The maximum zone-centre phonon frequency without LO shift, elastic constant C13 and Debye temperature of 11 crystals of space group P4/mmm that contain cadmium were computed in UPET 0.3.1 at the PET-OMat-S level and are listed here.

| crystal | max. phonon at Γ, no LO shift (cm⁻¹) | C13 (GPa) | elastic Debye temperature (K) |
|---|---|---|---|
| Cd7Pb | 101 | 31.9 | 77.5 |
| CaCdSn2 | 186 | 25.6 | 199.3 |
| Cd3SnTe2S2 | 179 | 33.1 | 211.6 |
| MnCd2 | 206 | 35.8 | 214.9 |
| CdSnTeS | 157 | 21.3 | 217.5 |
| Mn6Cd2CN | 568 | 76.7 | 297.6 |
| CdCuO2 | 469 | 118.7 | 305.2 |
| Mn2ZnCd | 214 | 71.8 | 313.1 |
| Mn2CdNi | 213 | 87.8 | 317.4 |
| CdSnSeO2 | 711 | 26.8 | 325.2 |
| HfCdSeO2 | 532 | 21.8 | 329.3 |

The maximum zone-centre phonon frequency without LO shift ranges from 101 cm⁻¹ for Cd7Pb to 711 cm⁻¹ for CdSnSeO2. Where the maximum zone-centre phonon frequency without LO shift is higher, the Debye temperature is usually higher too. Compare Mn6Cd2CN with Mn2CdNi: the maximum zone-centre phonon frequency without LO shift is 568 cm⁻¹ against 213 cm⁻¹, while the Debye temperature is 297.6 K against 317.4 K, so Mn6Cd2CN has the lower Debye temperature despite the higher maximum zone-centre phonon frequency without LO shift. Averaged over the 3 crystals that contain oxygen, the maximum zone-centre phonon frequency without LO shift is 571 cm⁻¹, against 228 cm⁻¹ for the rest.